Films with (010) faces that contain oxygen: calculated band gap, electron affinity and ionisation energy

For 6 films with (010) faces that contain oxygen, the band gap, electron affinity and ionisation energy were calculated with PBEsol, using GPAW. The results are given in the table below. Prior to the calculations, each crystal structure had been relaxed with PBE.

| crystal | crystal structure | film | band gap (eV) | electron affinity (eV) | ionisation energy (eV) |
|---|---|---|---|---|---|
| HfTiO4(010) | P2_1/m | 3.6 Å | 3.79 | 4.056 | 7.8 |
| GeO2(010) | Pbcn | 5.4 Å | 1.51 | 6.245 | 7.8 |
| CaV2O6(010) | C2/m | 7.3 Å | 2.81 | 4.410 | 7.2 |
| Si2N2O(010) | Cmc2_1 | 11.1 Å | 3.08 | 3.530 | 6.6 |
| HfSnO4(010) | P2_1/m | 5.2 Å | 1.55 | 4.645 | 6.2 |
| Ta2O5(010) | Pmmn | 13.1 Å | 0.81 | 4.862 | 5.7 |

Among these crystals, the band gap of HfTiO4(010) is the largest, at 3.79 eV. That of Ta2O5(010) is the smallest, at 0.81 eV. Crystals with a larger band gap tend to have a smaller electron affinity. One exception concerns HfTiO4(010) and Si2N2O(010). The band gap is larger for HfTiO4(010) (3.79 eV) than for Si2N2O(010) (3.08 eV), while the electron affinity of HfTiO4(010), at 4.056 eV, is larger than that of Si2N2O(010), at 3.530 eV.